Results for point defects in crystals that contain indium: distance to the site's neighbours and change in volume per atom

The table lists distance to the site's neighbours and change in volume per atom for 17 point defects in crystals that contain indium. All values were calculated with PET-OMAD-S in UPET 0.3.1.

```
crystal      crystal structure                                                               defect  mean distance to neighbours (Å)  change in volume (%)
Al3InC3                  P-6m2                                                              16.7% N                             2.05                  -1.9
In4Sn3Pb                 I-42m                                           As-doped, cell of 32 atoms                             2.90                  -1.6
AlIn3Sb2As2                 C2                                                             12.5% Si                             2.56                  -1.4
CuInS2                   I-42d                                            P-doped, cell of 32 atoms                             2.42                  -1.2
LuInAu2                Heusler                                           Ga-doped, cell of 32 atoms                             2.88                  -0.8
AlIn5As3P3                P3m1                                           Mg-doped, cell of 36 atoms                             2.53                  -0.2
AlIn3As2P2                Pmm2                                                             8.33% Hg                             2.57                  -0.2
Al3Ga2InP6                  Pm                                           Zn-doped, cell of 24 atoms                             2.36                  -0.1
GaInN2                   P-4m2  Sn-doped, −0.5% biaxial strain in the (001) plane, cell of 32 atoms                             2.08                  -0.1
In2AsP                    P3m1                                           Si-doped, cell of 36 atoms                             2.55                  -0.1
InAs                      R-3m                    6.25% Sn, +0.8% biaxial strain in the (111) plane                             2.83                   0.1
GaInCuAgTe4                I-4                                                             12.5% Hg                             2.78                   0.5
InCuSe2                  I-42d                    12.5% Sn, +1.5% biaxial strain in the (001) plane                             2.70                   0.6
AlInAg2Se4                 I-4                                           Ge-doped, cell of 32 atoms                             2.44                   0.7
AlIn5N6                   P3m1                                           Pb-doped, cell of 36 atoms                             2.19                   0.8
Ga4In3As5P2                R3m                                                             6.67% Te                             2.76                   1.4
GaIn4Sb5                   R3m                                                               20% Te                             2.93                   2.6
```

The distance to the site's neighbours is largest for GaIn4Sb5 with 20% Te (2.93 Å) and smallest for Al3InC3 with 16.7% N (2.05 Å). Knowing the distance to the site's neighbours of a crystal here says little about its change in volume per atom.

For distance to the site's neighbours, As-doped In4Sn3Pb and GaIn4Sb5 with 20% Te are close, at 2.90 Å and 2.93 Å. For change in volume per atom they are far apart, at -1.6 % and 2.6 %. Averaged over the 7 crystals that contain aluminium, the distance to the site's neighbours is 2.39 Å. For the others it is 2.68 Å.